For 12 crystals that contain oxygen, the table gives the electronic permittivity and band gap as calculated with HLE16 in VASP 6.6.1. The structures entering these calculations are those obtained earlier by relaxation with r2SCAN. The column of mean atomic mass follows from the chemical formula and was not calculated.

```
crystal,electronic relative permittivity,band gap (eV),mean atomic mass (u)
SnO2 (Pbcn),3.991,1.740,50
GaIn3O6 (R3),3.920,2.366,51
HfSn3O8 (P2),4.033,2.760,55
YIn3O6 (R3),3.820,3.004,53
Sr2ZnWO6 (I4/m),4.102,3.159,52
LuTaO4 (Cmc2_1),4.392,3.462,70
Ga2O3 (R-3c),3.667,3.641,37
Hf3SnO8 (P2),4.272,3.924,65
Sc2TiSnO7 (Cm),3.916,4.039,33
Sc2GeSnO7 (Cm),3.533,4.243,36
HfO2 (Pbcn),4.416,4.770,70
BeO (zinc blende),2.806,8.597,13
```

Of the crystals in the table, HfO2 has the highest electronic permittivity, 4.416, and BeO the lowest electronic permittivity, 2.806. A higher mean atomic mass is, for the most part, accompanied by a higher electronic permittivity.

YIn3O6 and SnO2 depart from this pattern. The mean atomic mass is higher for YIn3O6 (53 u) than for SnO2 (50 u), yet the electronic permittivity of YIn3O6, at 3.820, is lower than the 3.991 found for SnO2. Likewise, Ga2O3 has the higher mean atomic mass when compared with Sc2TiSnO7 (37 u against 33 u), but the electronic permittivity of Ga2O3, 3.667, is lower than that of Sc2TiSnO7, 3.916. A mean electronic permittivity of 4.240 is found for the 3 crystals that contain hafnium, compared with 3.794 for the rest.